Results for crystals of two elements: bulk modulus, density of states near the Fermi level, Fermi velocity and Young's modulus

This table covers 10 crystals of two elements. For each of them it gives the bulk modulus, density of states near the Fermi level, Fermi velocity and Young's modulus. The values come from r2SCAN calculations run in VASP.

| crystal | bulk modulus (GPa) | DOS within 0.2 eV of the Fermi level (states/eV per atom) | mean Fermi velocity (×10⁵ m/s) | Young's modulus (GPa) |
|---|---|---|---|---|
| AlP (WC type) | 95.62 | 0.270 | 12.345 | 88.28 |
| NdSe (rock salt) | 97.70 | 1.714 | 1.541 | 81.39 |
| ThP (CsCl type) | 109.86 | 0.737 | 5.149 | 105.85 |
| RhPb (R-3m) | 117.49 | 0.505 | 6.473 | 78.81 |
| AuSi (NiAs type) | 118.08 | 0.366 | 8.957 | 56.40 |
| Rh2Bi (antifluorite) | 148.12 | 0.466 | 6.433 | 102.89 |
| PdSi (Pmmn) | 165.01 | 0.227 | 7.703 | 158.89 |
| HfW (Cmmm) | 189.85 | 1.124 | 5.154 | 171.32 |
| ZrPt3 (Cu3Au type) | 242.90 | 0.156 | 3.890 | 293.46 |
| MoC (WC type) | 362.42 | 0.197 | 5.799 | 614.81 |

Where the bulk modulus is higher, the Young's modulus is mostly higher too. Compare AuSi with AlP. AuSi has the higher bulk modulus of the two, 118.08 GPa against 95.62 GPa. Its Young's modulus is still lower, 56.40 GPa against 88.28 GPa. This pair is an exception. Sorted by Young's modulus, the table starts with AuSi at 56.40 GPa. It ends with MoC at 614.81 GPa.